### Calculated maximum gap near the Fermi level, defect formation energy and outward shift of the neighbours of chlorine vacancies

The maximum gap near the Fermi level, defect formation energy and outward shift of the neighbours below were calculated for 6 chlorine vacancies with r2SCAN, using VASP.

| crystal | crystal structure | defect | max. gap near the Fermi level (eV) | defect formation energy (eV) | mean outward shift of neighbours (Å) |
|---|---|---|---|---|---|
| CsSrCl3 | Cmcm | Cl vacancy (5-fold site), cell of 29 atoms | 4.340 | 4.89 | -0.024 |
| Li3ClO | Pm-3m | Cl vacancy, cell of 39 atoms | 2.510 | 4.83 | -0.014 |
| YH2Cl | P6/mmm | Cl vacancy, cell of 31 atoms | 0.683 | 4.78 | 0.090 |
| PbCl2 | fluorite | Cl vacancy, cell of 23 atoms | 2.994 | 3.62 | -0.009 |
| Cu3TeS3Cl | R3m | Cl vacancy, cell of 31 atoms | 0.712 | 2.53 | 0.284 |
| CsCl | rock salt | Cl vacancy, cell of 31 atoms | 4.460 | 0.21 | 0.031 |

The outward shift of the neighbours is largest for the Cl vacancy in Cu3TeS3Cl, at 0.284 Å, and smallest for the Cl vacancy in CsSrCl3, at -0.024 Å. The outward shift of the neighbours is mostly smaller where the defect formation energy is higher. Against this tendency, the defect formation energy of the Cl vacancy in YH2Cl exceeds that of the Cl vacancy in PbCl2 (4.78 eV against 3.62 eV), while its outward shift of the neighbours is larger: 0.090 Å against -0.009 Å. Defect energies are for neutral defects, with atoms exchanged with the pure elements.